# Computed band gaps for crystals of space group P3m1 that contain iodine

Calculated with LDA (VWN) in FLEUR, the band gaps of 7 crystals of space group P3m1 that contain iodine are summarized in the following table. For the geometries, we relied on an earlier relaxation with rev-vdW-DF2. Only the mean atomic mass is derived from the formula, not from the calculations.

| crystal | mean atomic mass (u) | band gap (eV) |
|---|---|---|
| Bi4IN | 162.80 | 0.00 |
| SnPb3I8 | 146.29 | 1.85 |
| Ba3SnI8 | 128.83 | 1.53 |
| Sr3SnI8 | 116.40 | 1.84 |
| Ge3SnI8 | 112.65 | 1.52 |
| Sb4IN | 104.66 | 0.00 |
| Ca3SnI8 | 104.51 | 1.98 |

Down the group, the band gap decreases monotonically (Ca3SnI8 1.98 eV, Sr3SnI8 1.84 eV, Ba3SnI8 1.53 eV). Within this set, the mean atomic mass shows no evident dependence on the band gap. Although their band gaps are almost equal, 1.85 eV for SnPb3I8 and 1.84 eV for Sr3SnI8, the mean atomic masses differ markedly: 146.29 u against 116.40 u.